Birefringence, mean nearest-neighbour distance and bulk modulus of crystals that contain scandium

The table below lists 14 crystals that contain scandium with their birefringence, mean nearest-neighbour distance and bulk modulus, all calculated with PBEsol in VASP 6.6.1.

| crystal | structure | birefringence, extraordinary less ordinary index | mean nearest-neighbour distance (Å) | bulk modulus (GPa) |
|---|---|---|---|---|
| YSc3Pt4Sb4 | P-43m | 0.0000 | 2.74 | 121.4 |
| ScPdAs | half-Heusler | 0.0000 | 2.62 | 120.6 |
| ScAl2InS6 | R3 | −0.0095 | 2.44 | 91.5 |
| BaSrScTaO6 | F-43m | 0.0000 | 2.18 | 164.3 |
| Sr2ScTaO6 | Fm-3m | 0.0000 | 2.16 | 166.6 |
| Sc2GaInO6 | R3 | −0.0736 | 2.02 | 184.6 |
| ScF3 | ReO3 type | 0.0000 | 2.01 | 97.5 |
| Sc2AlBiO6 | R3 | −0.0295 | 2.00 | 162.5 |
| ScGaO3 | R32 | −0.0747 | 1.99 | 200.0 |
| ScAl3N4 | P-43m | 0.0000 | 1.93 | 184.0 |
| LuScAl2O6 | P-3m1 | −0.0689 | 1.92 | 199.5 |
| ScAlO3 | R3m | −0.1122 | 1.91 | 205.7 |
| ScAl5N6 | R3 | 0.0639 | 1.91 | 186.3 |
| ScBO3 | R-3c | −0.0964 | 1.53 | 172.2 |

The highest bulk modulus in the table belongs to ScAlO3 (205.7 GPa). The lowest bulk modulus belongs to ScAl2InS6 (91.5 GPa). Crystals with a higher bulk modulus mostly have a smaller mean nearest-neighbour distance, although this is a tendency rather than a strict rule. Compare ScGaO3 with ScBO3. Although the bulk modulus of ScGaO3 (200.0 GPa) is higher than that of ScBO3 (172.2 GPa), the mean nearest-neighbour distance of ScGaO3 (1.99 Å) is larger than that of ScBO3 (1.53 Å). Averaged over the 8 crystals that contain oxygen, the bulk modulus is 181.9 GPa, compared with 133.6 GPa for the remaining crystals. It is worth remembering that not all crystals considered here are known to be makeable. Calculations of this kind cannot settle that, and some exist only on paper.